Comparing net spin moment per atom, density of states near the Fermi level and degree of spin polarisation near the Fermi level across crystals that contain barium

For 7 crystals that contain barium, we compute the net spin moment per atom, density of states near the Fermi level and degree of spin polarisation near the Fermi level with WC, using FLEUR, and collect the results in the table below. The calculations use crystal structures that we relax beforehand with PBE. Unlike the other columns, the mean atomic mass is not a calculated result but follows from the formula.

```
crystal	net moment per atom (μB)	mean atomic mass (u)	DOS within 0.2 eV of the Fermi level (states/eV per atom)	degree of spin polarisation (%)
Ba2TaRuO6 (Fm-3m)	0.10	65	0.364	81.99
Ba2TaRuO6 (P4/mmm)	0.10	65	0.301	32.87
Ba2CaOsO6 (Fm-3m)	0.18	60	0.509	71.95
Ba2ZnOsO6 (Fm-3m)	0.20	63	0.482	87.71
Ba2LaIrO6 (Fm-3m)	0.20	70	0.392	74.64
Ba2CdOsO6 (Fm-3m)	0.20	67	0.503	95.51
BaRuO3 (cubic perovskite)	0.33	57	0.581	3.08
```

Most crystals follow one pattern here: the larger the net spin moment per atom, the higher the density of states near the Fermi level. The trend breaks for Ba2ZnOsO6 and Ba2CaOsO6. Although the net spin moment per atom of Ba2ZnOsO6 is larger (0.20 μB, compared with 0.18 μB for Ba2CaOsO6), the density of states near the Fermi level of Ba2ZnOsO6 is lower (0.482 states/eV per atom, compared with 0.509 states/eV per atom). The highest density of states near the Fermi level we find is that of BaRuO3, 0.581 states/eV per atom, and the lowest density of states near the Fermi level is that of Ba2TaRuO6 (P4/mmm), 0.301 states/eV per atom.